**Computed distance to the site's neighbours and maximum gap near the Fermi level of point defects in crystals that contain germanium**

What follows is a table of 9 point defects in crystals that contain germanium with their distance to the site's neighbours and maximum gap near the Fermi level. None of the values is measured. All were calculated at the LDA level using VASP.

| crystal | crystal structure | defect | mean distance to neighbours (Å) | max. gap near the Fermi level (eV) |
|---|---|---|---|---|
| GeSb2Te3Se | – | 25% Sn, sheet | 3.05 | 0.4 |
| GeSb2Te2S2 | – | 25% Sn, sheet | 2.69 | 0.3 |
| SiGe | P3m1 | Sb-doped, cell of 24 atoms | 2.59 | 0.3 |
| SrLi2GeS4 | I-42m | Sb-doped, +0.8% biaxial strain in the (001) plane, cell of 32 atoms | 2.45 | 1.1 |
| ZnGeP2 | I-42d | Al-doped, cell of 32 atoms | 2.34 | 1.1 |
| Ge3N4 | P6_3/m | 12.5% O | 1.94 | 1.2 |
| Zn2GeSnO6 | R3 | Ga-doped, cell of 40 atoms | 1.93 | 1.7 |
| GeO2 | P4_2/mnm | Al-doped, cell of 24 atoms | 1.88 | 2.3 |
| GeC7 | P-43m | P-doped, cell of 64 atoms | 1.72 | 2.4 |

On the whole, crystals with a larger maximum gap near the Fermi level have a smaller distance to the site's neighbours, though there are exceptions. GeSb2Te3Se with 25% Sn does not fit this tendency: its maximum gap near the Fermi level is larger than that of Sb-doped SiGe (0.4 eV against 0.3 eV), yet its distance to the site's neighbours is larger (3.05 Å against 2.59 Å).